## Crystals that contain germanium compared by net spin moments per atom

None of the values in this table are measured. The net spin moments per atom of these 6 crystals that contain germanium come from PBEsol calculations carried out in GPAW. Do not confuse the mean atomic mass with the calculated values. It is taken from the formula.

| crystal | net moment per atom (μB) | mean atomic mass (u) |
|---|---|---|
| VGeSn (Fdd2) | 0.21 | 80.8 |
| Cr2Co2SiGe (P-6m2) | 0.68 | 53.8 |
| V2SiGe (Pmc2_1) | 0.25 | 50.6 |
| Co4Si3Ge (Im-3m) | 0.28 | 49.1 |
| GeFe2O4 (spinel) | 1.14 | 35.5 |
| MnGeO3 (R3c) | 1.00 | 35.1 |

The net spin moment per atom runs from 0.21 μB for VGeSn up to 1.14 μB for GeFe2O4. As a rule, the crystals with a larger net spin moment per atom have a lower mean atomic mass, though the rule is not strict. The tendency does not hold everywhere. Take Cr2Co2SiGe and V2SiGe: Cr2Co2SiGe has the larger net spin moment per atom, 0.68 μB against 0.25 μB, but its mean atomic mass of 53.8 u is higher than the 50.6 u of V2SiGe. If we split the table, the 3 crystals that contain silicon average 0.40 μB in net spin moment per atom, and the rest average 0.78 μB.